For 7 point defects in crystals that contain chromium, the table gives the maximum gap near the Fermi level and outward shift of the neighbours. These are calculated values, obtained with PBE in Quantum ESPRESSO.

| crystal | crystal structure | defect | max. gap near the Fermi level (eV) | mean outward shift of neighbours (Å) |
|---|---|---|---|---|
| La2CrAlO6 | R-3 | La-on-Al antisite, cell of 40 atoms | 1.4 | 0.27 |
| LiCrSeS | R3m | S vacancy, cell of 27 atoms | 0.4 | 0.24 |
| CrF3 | R-3c | Cr vacancy, cell of 31 atoms | 0.6 | 0.17 |
| NaCrSe2 | R-3m | Se vacancy, cell of 27 atoms | 0.4 | 0.15 |
| K3NaCr2O8 | P-3m1 | O vacancy (site 2 of 2), cell of 27 atoms | 1.5 | 0.12 |
| MgCr2O4 | spinel | Mg-on-Cr antisite, cell of 28 atoms | 1.0 | 0.08 |
| NaCrSeS | R3m | Na vacancy, cell of 27 atoms | 0.9 | 0.01 |

Of all the crystals listed, the La-on-Al antisite in La2CrAlO6 has the largest outward shift of the neighbours (0.27 Å) and the Na vacancy in NaCrSeS the smallest (0.01 Å). Sorting the crystals by maximum gap near the Fermi level does not put them in any recognizable order of outward shift of the neighbours. The mean outward shift of the neighbours is 0.09 Å for the 3 crystals that contain sodium and 0.19 Å for all others.